Change in volume per atom and distance to the site's neighbours of point defects in crystals that contain aluminium: calculated values

Listed below are 20 point defects in crystals that contain aluminium with their change in volume per atom and distance to the site's neighbours. These are calculated values, obtained with HISS in the unnamed code.

\begin{tabular}{lrrrr}
\hline
crystal & crystal structure & defect & change in volume (\%) & mean distance to neighbours (Å) \\
\hline
AlRu & CsCl type & 25\% Gd & 17.07 & 2.751 \\
Al & fcc & Bi-doped, cell of 36 atoms & 3.21 & 2.992 \\
TiAl3 & I4/mmm & 8.33\% In & 2.97 & 2.897 \\
AlCuPt2 & P4/mmm & Sn-doped, cell of 32 atoms & 1.66 & 2.753 \\
AlN & wurtzite & Sb-doped, cell of 72 atoms & 1.64 & 2.213 \\
Al3Ni2 & P-3m1 & Hg-doped, cell of 30 atoms & 1.64 & 2.731 \\
TiAlCu2 & Heusler & Ag-doped, cell of 32 atoms & 1.46 & 2.679 \\
NbAlO4 & C2/m & 25\% Ga & 1.44 & 1.962 \\
NbAl3 & I4/mmm & 3.7\% In & 1.11 & 2.867 \\
Ba3Al3Ga2 & P6\_3/mmc & Li-doped, cell of 32 atoms & 1.07 & 2.693 \\
Al2Ru & Fddd & In-doped, cell of 48 atoms & 1.06 & 2.701 \\
AlP & NiAs type & 6.25\% Si & 0.88 & 2.565 \\
MnAl12 & Im-3 & Re-doped, cell of 52 atoms & 0.87 & 2.687 \\
MgAl2O4 & Cmcm & Ni-doped, cell of 70 atoms & 0.15 & 1.938 \\
TaAl4Ir5 & P4/mmm & Ti-doped, cell of 40 atoms & -0.17 & 2.836 \\
Al5Mo & P6\_322 & V-doped, cell of 36 atoms & -0.29 & 2.747 \\
AlPd & P2\_13 & Ni-doped, cell of 32 atoms & -0.99 & 2.732 \\
Al2Cu & I4/mcm & 3.12\% Ni & -1.11 & 2.865 \\
Ti2AlN & P6\_3/mmc & 25\% Si & -1.63 & 2.792 \\
Al3Ir & P6\_3/mmc & 25\% Co & -2.35 & 2.597 \\
\hline
\end{tabular}

Across these crystals, the distance to the site's neighbours and the change in volume per atom vary without any clear relation to each other. Although the distance to the site's neighbours of AlRu with 25% Gd and that of Ni-doped AlPd are almost equal, at 2.751 Å and 2.732 Å, their change in volume per atom differs clearly: 17.07 % against -0.99 %.